Calculated change in volume per atom and distance to the site's neighbours of point defects in crystals that contain aluminium

Calculations with r2SCAN+SOC in the unnamed code provided the change in volume per atom and distance to the site's neighbours of 10 point defects in crystals that contain aluminium, which are presented in the following table.

```
crystal,crystal structure,defect,change in volume (%),mean distance to neighbours (Å)
AlInO3,R3c,"Si-doped, cell of 40 atoms",-0.34,1.83
AlGa3O6,R3,"In-doped, cell of 40 atoms",2.97,2.12
AlAgO2,R-3m,"Pb-doped, cell of 28 atoms",7.12,2.20
AlCo2Si2,P-3m1,"Ge-doped, cell of 45 atoms",0.09,2.33
Al2Cu,I4/mcm,25% Ir,2.44,2.54
TiNbAl2Ru4,R-3m,"Mo-doped, cell of 32 atoms",-0.45,2.61
AlPt,P2_13,"Cu-doped, cell of 32 atoms",-0.38,2.63
MnAl12,Im-3,"Ga-doped, cell of 26 atoms",-0.03,2.77
VAl3,I4/mmm,11.1% Ta,1.02,2.78
LiZrAlPd,F-43m,"Y-doped, cell of 32 atoms",1.63,2.81
```

The largest change in volume per atom in the table belongs to Pb-doped AlAgO2, with 7.12 %. At the other end of the range lies Mo-doped TiNbAl2Ru4, with -0.45 %. Within this set, the distance to the site's neighbours offers no reliable guide to the change in volume per atom. Taking separately the 3 crystals that contain oxygen, one finds a mean change in volume per atom of 3.25 % for them and of 0.62 % for the rest.